### Effective electron mass, band gap and effective hole mass of crystals that contain carbon

Using VASP with LAK, we computed the effective electron mass, band gap and effective hole mass of 10 crystals that contain carbon, and the table reports the results. The crystal structures had been relaxed with r2SCAN before these calculations. Only the mean atomic mass is not a computed quantity here, as it is determined by the formula.

| crystal | structure | electron mass (mₑ) | band gap (eV) | hole mass (mₑ) | mean atomic mass (u) |
|---|---|---|---|---|---|
| SiC | R3m | 0.405 | 2.841 | 0.599 | 20 |
| TiSi4C5 | R3m | 0.521 | 1.428 | 0.828 | 22 |
| Si6SnC7 | R3m | 0.412 | 1.408 | 0.634 | 27 |
| Al3Ga5C6 | Pm | 0.262 | 1.232 | 0.475 | 36 |
| SnH5CI3N2 | Amm2 | 0.260 | 1.035 | 0.129 | 45 |
| PbP2H5CI3 | Amm2 | 0.327 | 1.264 | 0.744 | 56 |
| CsAuC2N2 | R-3 | 0.724 | 3.660 | 1.728 | 64 |
| SnC | P6_3mc | 0.118 | 1.451 | 0.257 | 65 |
| Pb2CBr2O3 | P4/mbm | 0.532 | 3.470 | 0.910 | 79 |
| ScAuC | P6_3mc | 0.326 | 0.525 | 0.396 | 85 |

The effective electron mass ranges from 0.118 mₑ for SnC to 0.724 mₑ for CsAuC2N2. A larger effective electron mass is mostly accompanied by a larger effective hole mass in this set, though not in every case. An example that departs from the trend is SiC. Its effective electron mass of 0.405 mₑ lies above the 0.327 mₑ of PbP2H5CI3, yet its effective hole mass is smaller: 0.599 mₑ against 0.744 mₑ. The 3 crystals that contain tin have a mean effective electron mass of 0.263 mₑ, the others one of 0.442 mₑ.